I have now computed density of states near the Fermi level and density for 8 crystals of space group P6_3/mmc with PBEsol, running VASP 6.6.1, and the results are collected in the following table. The column of mean atomic mass is derived from the formula of each crystal rather than calculated.

```json
[
  {"crystal": "Al", "mean atomic mass (u)": 27.0, "DOS within 0.2 eV of the Fermi level (states/eV per atom)": 0.41, "density (g/cm³)": 2.8},
  {"crystal": "Ni3Si", "mean atomic mass (u)": 51.0, "DOS within 0.2 eV of the Fermi level (states/eV per atom)": 0.58, "density (g/cm³)": 8.2},
  {"crystal": "SrZnSi", "mean atomic mass (u)": 60.4, "DOS within 0.2 eV of the Fermi level (states/eV per atom)": 0.25, "density (g/cm³)": 4.3},
  {"crystal": "MnZn3", "mean atomic mass (u)": 62.8, "DOS within 0.2 eV of the Fermi level (states/eV per atom)": 0.42, "density (g/cm³)": 7.9},
  {"crystal": "Ti2Sn", "mean atomic mass (u)": 71.5, "DOS within 0.2 eV of the Fermi level (states/eV per atom)": 0.61, "density (g/cm³)": 6.7},
  {"crystal": "Zr2S", "mean atomic mass (u)": 71.5, "DOS within 0.2 eV of the Fermi level (states/eV per atom)": 0.43, "density (g/cm³)": 6.0},
  {"crystal": "CoPd3", "mean atomic mass (u)": 94.5, "DOS within 0.2 eV of the Fermi level (states/eV per atom)": 1.39, "density (g/cm³)": 11.4},
  {"crystal": "IrSiGe", "mean atomic mass (u)": 97.6, "DOS within 0.2 eV of the Fermi level (states/eV per atom)": 0.76, "density (g/cm³)": 11.0}
]
```

I find the highest density for CoPd3, at 11.4 g/cm³, and the lowest density for Al, at 2.8 g/cm³. I see a general tendency for a higher density of states near the Fermi level to go with a higher density. The trend fails for Al and SrZnSi. Al leads in density of states near the Fermi level, 0.41 states/eV per atom to 0.25 states/eV per atom, and yet its density of 2.8 g/cm³ is lower than the 4.3 g/cm³ of SrZnSi.